### Results for films with (001) faces: ionisation energy and minimum direct gap

Below are ionisation energy and minimum direct gap of 6 films with (001) faces. All values come from HSE06@PBE calculations run in GPAW 26.7.0. These calculations use structures previously relaxed with PBE.

```
crystal      crystal structure    film  ionisation energy (eV)  minimum direct gap (eV)
PbF2(001)                 Pnma  11.7 Å                    7.62                    5.878
MgC2(001)               I4/mmm  11.3 Å                    7.65                    3.921
MoPbO4(001)             I4_1/a  15.4 Å                    8.08                    4.223
HfSiO4(001)             I4_1/a  10.5 Å                    8.76                    6.655
GeO2(001)             P4_32_12   7.3 Å                    9.49                    3.719
SiO2(001)             P4_12_12   8.8 Å                    9.50                    5.509
```

Knowing the minimum direct gap of a crystal here says little about its ionisation energy. The ionisation energy spans 7.62 eV (PbF2(001)) to 9.50 eV (SiO2(001)).